For 12 crystals of space group Cm, effective hole mass and density were calculated with GFN1-xTB using tblite. The results are listed below.

```
crystal     hole mass (mₑ)  density (g/cm³)
Si5Ge6Sn               0.2            4.043
B6P5N                  0.3            2.998
GaB3P2N2               0.4            3.718
B8P3N5                 0.5            3.194
W2SeS3                 0.6            8.673
W3MoSe4S4              0.8            8.396
W2Mo2SeS7              0.8            6.813
WMo4S10                0.9            5.621
Si2Ge3SnC6             1.0            5.327
W2Mo2Se3S5             1.0            7.362
Si7SnC8                1.2            3.713
AlB4P2N3               1.2            2.251
```

In this table, effective hole mass and density show no clear relation. The 4 entries that contain selenium have an average density of 7.811 g/cm³, compared with 3.858 g/cm³ for all other entries.